**Computed maximum zone-centre phonon frequency without LO shift and mean nearest-neighbour distance of crystals of four elements**

Listed here are 14 crystals of four elements together with their maximum zone-centre phonon frequency without LO shift and mean nearest-neighbour distance. The calculations used SevenNet-l3i5 as implemented in SevenNet 0.13.0.

| crystal | structure | max. phonon at Γ, no LO shift (cm⁻¹) | mean nearest-neighbour distance (Å) |
|---|---|---|---|
| BaZrPb2Se7 | Imma | 187 | 2.846 |
| MgZnCd3Te5 | Cm | 233 | 2.780 |
| BaSrHf2S6 | P-6m2 | 370 | 2.719 |
| Zr3GaMo3Sn | R3 | 254 | 2.687 |
| FeCu2MoSb2 | P4mm | 224 | 2.675 |
| TiNbSi3Ge | C2 | 419 | 2.582 |
| Al4Co2NiIr | Pmm2 | 356 | 2.465 |
| SnPbSeO2 | P4/mmm | 496 | 2.385 |
| Zr2TaNb2N5 | Imm2 | 522 | 2.221 |
| ZrNbPb2O6 | I4mm | 709 | 2.145 |
| SrHf2SnO6 | Amm2 | 715 | 2.122 |
| CaSc2SnO6 | R-3 | 649 | 2.099 |
| RuPbSO3 | Amm2 | 433 | 2.073 |
| HfIrRu2O8 | P2/m | 742 | 1.985 |

The largest mean nearest-neighbour distance in the table belongs to BaZrPb2Se7, at 2.846 Å, and the smallest to HfIrRu2O8, at 1.985 Å. As a rule, the entries with a larger mean nearest-neighbour distance are those with a lower maximum zone-centre phonon frequency without LO shift.

The trend does not hold for ZrNbPb2O6 and RuPbSO3. Although the mean nearest-neighbour distance of ZrNbPb2O6 is larger (2.145 Å versus 2.073 Å), its maximum zone-centre phonon frequency without LO shift is higher (709 cm⁻¹ versus 433 cm⁻¹). Likewise, BaSrHf2S6 has a larger mean nearest-neighbour distance than FeCu2MoSb2, 2.719 Å compared with 2.675 Å, while its maximum zone-centre phonon frequency without LO shift is higher, with 370 cm⁻¹ for BaSrHf2S6 and 224 cm⁻¹ for FeCu2MoSb2.